For 10 crystals of three elements we calculated the volume per atom and density with BLYP+D3(BJ) in SIESTA, and the table collects those values.

```
crystal            volume per atom (Å³)  density (g/cm³)
Ga4Se3S (R3m)                    23.820             4.77
GaInSe2 (R3m)                    27.056             5.25
KNaH2 (P4/mmm)                   16.983             1.57
SrCaH4 (Pmc2_1)                  12.655             2.88
Sr2PI (R-3m)                     33.449             4.13
CdSiO3 (R-3c)                     9.512             6.58
In3SbAs2 (Cmc2_1)                31.136             5.48
CuAg7O4 (R-3m)                   17.435             7.01
Ag3PS4 (I-42m)                   21.718             4.61
ZnSiO3 (R3c)                      8.609             5.46
```

Density and volume per atom don't seem to be connected in any clear way for these crystals. Taking the mean atomic mass in u and dividing it by the volume per atom in Å³ gives the density, once we multiply by 1.6605 to express it in g/cm³. So two crystals can match in density and still differ in volume per atom: In3SbAs2 and ZnSiO3 have 5.48 g/cm³ and 5.46 g/cm³, but 31.136 Å³ and 8.609 Å³.